Here are 14 crystals of space group P-4m2 that contain selenium, each with its lattice parameter a, formation energy and band gap as calculated by r2SCAN. The calculations were run in GPAW. Whether every crystal listed here can actually be made is a question these calculations do not answer, and some of them have so far existed only in theory.

```
crystal,a (Å),formation energy (eV/atom),band gap (eV)
In3CuAs2Se2,4.243,-0.47,0.00
InAuSe2,4.258,-0.37,0.00
InCuSe2,4.125,-0.56,0.00
ZrTi3Se8,5.162,-1.17,0.00
In3CuSb2Se2,4.445,-0.36,0.00
ZnHgSe2,4.158,-0.55,0.41
CdSnSe2,4.465,-0.39,0.53
ZnPbSe2,4.239,-0.55,0.65
LiIn3As2Se2,4.262,-0.72,0.78
CsMgAgSe2,4.662,-0.56,0.79
CdPbSe2,4.512,-0.55,1.05
Zn3CdSe4,4.065,-0.82,1.55
Zn2SeS,3.901,-0.92,2.19
Ca4Te3Se,5.442,-1.74,3.04
```

- The lattice parameter a ranges from 3.901 Å for Zn2SeS up to 5.442 Å for Ca4Te3Se.
- Knowing the formation energy of a crystal here tells us little about its lattice parameter a.
- On average, the lattice parameter a is 4.091 Å for the 4 crystals that contain zinc and 4.558 Å for the remaining ones.